So far, 8 crystals that contain magnesium have been calculated with PBE+U in VASP, and their maximum atomic spin moment, band gap on the k-point mesh and formation energy are listed in the table. Gaps under 0.1 eV are given as zero.

| crystal | structure | max. spin moment of an atom (μB) | gap on the k-point mesh (eV) | formation energy (eV/atom) |
|---|---|---|---|---|
| MgTi2Ni2O8 | Cmce | 1.5 | 0.0 | −2.38 |
| GdMg2Cd2Pt | P-62m | 7.0 | 0.0 | −0.46 |
| MgZn3Ni3O8 | R-3m | 1.7 | 0.0 | −1.48 |
| Mg2MnOsO6 | P2_1/c | 4.0 | 0.2 | −2.19 |
| Mg2CoBiO6 | Cmcm | 2.4 | 0.2 | −1.90 |
| MgCrB2O6 | R-3 | 2.2 | 0.4 | −2.65 |
| MgMnSnO4 | Imma | 4.6 | 1.5 | −2.39 |
| SrMgFeF6 | P-31c | 3.8 | 3.7 | −3.56 |

Ranked by formation energy, GdMg2Cd2Pt stands at the top with −0.46 eV/atom and SrMgFeF6 at the bottom with −3.56 eV/atom. In general, the band gap on the k-point mesh is smaller where the formation energy is higher, with some exceptions. For Mg2CoBiO6 and MgTi2Ni2O8, things go the other way: Mg2CoBiO6 leads in formation energy with −1.90 eV/atom against −2.38 eV/atom, but its band gap on the k-point mesh is larger, at 0.2 eV compared with 0.0 eV. The formation energy of MgTi2Ni2O8 (−2.38 eV/atom) is close to that of MgMnSnO4 (−2.39 eV/atom), but the band gap on the k-point mesh is not: 0.0 eV compared with 1.5 eV.